Crystals that contain oxygen: minimum direct gaps

The following minimum direct gaps of 10 crystals that contain oxygen come from calculations I ran in VASP 6.6.1 with HSE06. All structures used here had first been relaxed with PBE. Note on the table: the mean atomic mass is taken from the formula and is not a calculated quantity.

| crystal | structure | mean atomic mass (u) | minimum direct gap (eV) |
|---|---|---|---|
| CrRuO3 | R3c | 40.2 | 2.122 |
| CdO | wurtzite | 64.2 | 1.086 |
| WO3 | P4/ncc | 58.0 | 1.864 |
| HfTi2GeO8 | P422 | 39.6 | 1.688 |
| ScAgO3 | P6_3cm | 40.2 | 0.416 |
| BeAl2O4 | Pnma | 18.1 | 7.956 |
| BeO | wurtzite | 12.5 | 9.299 |
| MgO | wurtzite | 20.2 | 5.006 |
| LaSc2BO6 | R32 | 33.6 | 5.233 |
| Na2PdO6 | R-3 | 27.6 | 1.652 |

The minimum direct gap ranges from 0.416 eV for ScAgO3 to 9.299 eV for BeO. Where the minimum direct gap is larger, the mean atomic mass tends to be lower. The tendency does not hold for CrRuO3 and Na2PdO6. Although CrRuO3 has the larger minimum direct gap, 2.122 eV compared with 1.652 eV, its mean atomic mass of 40.2 u is higher than the 27.6 u of Na2PdO6.